The change in volume per atom and distance to the site's neighbours of 11 point defects in crystals that contain boron are given below. Each value is a calculated result. The calculations used r2SCAN in the unnamed plane-wave code.

```
crystal  crystal structure                      defect  change in volume (%)  mean distance to neighbours (Å)
BaB6                 Pm-3m  Sr-doped, cell of 56 atoms                −0.659                           3.1258
RuB2                  Pmmn  Al-doped, cell of 24 atoms                 4.678                           2.1255
Mo3B2               P4/mbm  Cr-doped, cell of 30 atoms                −1.232                           2.5832
FeCo3B4                 Pm  Ga-doped, cell of 32 atoms                 1.730                           2.2441
AlB2                P6/mmm  Si-doped, cell of 24 atoms                 0.748                           2.3986
B                     R-3m  Sn-doped, cell of 48 atoms                 5.362                           2.1474
ScB2                P6/mmm  Ga-doped, cell of 24 atoms                 4.899                           2.0079
TiB2                P6/mmm                    12.5% Nb                 1.081                           2.4044
UReB4                 Cmmm  Hf-doped, cell of 24 atoms                −1.420                           2.7639
MoB2                  R-3m  Mn-doped, cell of 24 atoms                −1.880                           2.2908
TaB2                P6/mmm  Ti-doped, cell of 24 atoms                −0.816                           2.4076
```

The distance to the site's neighbours ranges from 2.0079 Å to 3.1258 Å. The low end is Ga-doped ScB2. The high end is Sr-doped BaB6. The distance to the site's neighbours mostly falls as the change in volume per atom grows. A few crystals may break this pattern. Sr-doped BaB6 and Mn-doped MoB2 go against this tendency. Sr-doped BaB6 has the larger change in volume per atom, −0.659 % against −1.880 %. Yet its distance to the site's neighbours is larger, 3.1258 Å against 2.2908 Å.